The gap between filled and empty levels and maximum atomic spin moment of 6 point defects in crystals that contain zirconium have been calculated with MS2, using VASP. The results are collected in the following table. Relaxation of the crystal structures was carried out earlier with r2SCAN.

| crystal | crystal structure | defect | gap between filled and empty levels (eV) | max. spin moment of an atom (μB) |
|---|---|---|---|---|
| Zr3HfO8 | Pmm2 | 6.25% N | 1.9 | 0.5 |
| ZrSiO4 | C2 | 25% Ga | 1.5 | 0.4 |
| Ba3ZrTi2O9 | Amm2 | Ba vacancy (site 1 of 2), cell of 29 atoms | 0.0 | 0.2 |
| ZrSnS4 | Imma | S vacancy (next to 1 Sn and 2 Zr), cell of 23 atoms | 0.2 | 0.0 |
| ZrSiGeSnO8 | Pm | 6.25% N | 1.6 | 0.6 |
| ZrO2 | Pca2_1 | 12.5% N | 1.4 | 0.5 |

The largest gap between filled and empty levels in the table is found for Zr3HfO8 with 6.25% N (1.9 eV), the smallest for the Ba vacancy in Ba3ZrTi2O9 (0.0 eV). A tendency is seen for the maximum atomic spin moment to rise with the gap between filled and empty levels: a larger gap between filled and empty levels mostly goes with a larger maximum atomic spin moment. One exception is given by Zr3HfO8 with 6.25% N, whose gap between filled and empty levels (1.9 eV) is larger than that of ZrSiGeSnO8 with 6.25% N (1.6 eV) while its maximum atomic spin moment (0.5 μB) is smaller than that of ZrSiGeSnO8 with 6.25% N (0.6 μB).